**Results for crystals of space group C222 that contain iridium (lattice parameter b, density and mean nearest-neighbour distance)**

Here are 8 crystals of space group C222 that contain iridium. For each I give the lattice parameter b, density and mean nearest-neighbour distance as I calculated them at the MACE-MPA-0 level with MACE.

| crystal | b (Å) | density (g/cm³) | mean nearest-neighbour distance (Å) |
|---|---|---|---|
| Al8Cu3Ir | 8.49 | 5.456 | 2.5563 |
| Al8NiCuIr2 | 8.41 | 6.597 | 2.5375 |
| Hf2CoIr3Si4 | 9.74 | 12.201 | 2.4466 |
| Al8NiAgIr2 | 8.46 | 6.742 | 2.5446 |
| Al8CuPtIr2 | 8.43 | 7.555 | 2.5789 |
| Al8NiRhIr2 | 8.37 | 6.624 | 2.5207 |
| Al8CoNiIr2 | 8.31 | 6.549 | 2.5013 |
| Al8Cu2PtIr | 8.53 | 6.530 | 2.5738 |

The spread in lattice parameter b is set by Hf2CoIr3Si4, at 9.74 Å, and Al8CoNiIr2, at 8.31 Å. In this table, mean nearest-neighbour distance does not follow lattice parameter b in any consistent direction. I should add that these calculations say nothing about whether every one of these crystals can be made. Some are known only on paper.